### Table of substitution energy, change in volume per atom and distance to the site's neighbours across lead-doped crystals that contain selenium

For 9 lead-doped crystals that contain selenium we calculated the substitution energy, change in volume per atom and distance to the site's neighbours with rVV10, using the unnamed code. The results are collected in the table below.

| crystal | crystal structure | defect | substitution energy (eV) | change in volume (%) | mean distance to neighbours (Å) |
|---|---|---|---|---|---|
| HfIn2Se3 | P2_1/m | Pb-doped, cell of 24 atoms | 0.519 | -0.08 | 3.2586 |
| GeSb2Te2Se2 | R3m | Pb-doped, cell of 28 atoms | -0.509 | -0.08 | 3.0593 |
| Bi3SbTe5Se | Cm | Pb-doped, cell of 40 atoms | -0.152 | 0.24 | 3.2346 |
| Sb4Te3Se3 | C2/m | Pb-doped, cell of 30 atoms | -0.332 | 0.29 | 3.1786 |
| Sb2Te2Se | R-3m | Pb-doped, cell of 35 atoms | -0.156 | 0.30 | 3.1640 |
| HgSe | P3_221 | Pb-doped, cell of 24 atoms | -0.459 | 0.53 | 3.0248 |
| GaIn3Se3S | P3m1 | Pb-doped, cell of 32 atoms | 1.138 | 2.37 | 2.8928 |
| TiSe2 | CdI2 type | Pb-doped, cell of 27 atoms | 3.765 | 3.88 | 2.8554 |
| TaMnTe2Se2 | P-6m2 | Pb-doped, cell of 24 atoms | 1.794 | 4.75 | 3.0383 |

The table shows an inverse tendency between change in volume per atom and distance to the site's neighbours. A larger change in volume per atom mostly comes with a smaller distance to the site's neighbours. Pb-doped Sb4Te3Se3 and Pb-doped GeSb2Te2Se2 go against this tendency. The change in volume per atom of Pb-doped Sb4Te3Se3 (0.29 %) is larger than that of Pb-doped GeSb2Te2Se2 (-0.08 %), yet its distance to the site's neighbours (3.1786 Å) is larger than the distance to the site's neighbours of Pb-doped GeSb2Te2Se2 (3.0593 Å).

We consider neutral defects only, and the energies assume atoms are exchanged with the pure elements.